Calculated outward shift of the neighbours and maximum shift of a host atom of point defects in crystals that contain aluminium

Using UPET with PET-MAD-S 1.6, we calculated the outward shift of the neighbours and maximum shift of a host atom of 7 point defects in crystals that contain aluminium. The table summarizes the values.

| crystal | crystal structure | defect | mean outward shift of neighbours (Å) | max. shift of a host atom (Å) |
|---|---|---|---|---|
| Al2BiSb | P-4m2 | Bi vacancy, cell of 31 atoms | −0.53 | 0.80 |
| AlIn5As6 | Cm | In vacancy (site 2 of 5), cell of 35 atoms | −0.28 | 0.36 |
| MgAl3 | Cmmm | Al vacancy (next to 8 Al and 4 Mg), cell of 31 atoms | −0.02 | 0.08 |
| AlGaPN | R3m | P vacancy, cell of 51 atoms | 0.26 | 0.40 |
| Al3S4 | Fd-3m | Al vacancy (6-fold site), cell of 55 atoms | 0.03 | 0.13 |
| HfNbAl6 | C2/m | Nb-on-Hf antisite, cell of 48 atoms | −0.03 | 0.04 |
| Ti4Al2WC3 | R3m | Ti vacancy (site 1 of 4), cell of 39 atoms | 0.03 | 0.09 |

Of the crystals in the table, the P vacancy in AlGaPN has the largest outward shift of the neighbours, at 0.26 Å, and the Bi vacancy in Al2BiSb has the smallest, at −0.53 Å. Knowing the outward shift of the neighbours of a crystal in this table says little about its maximum shift of a host atom.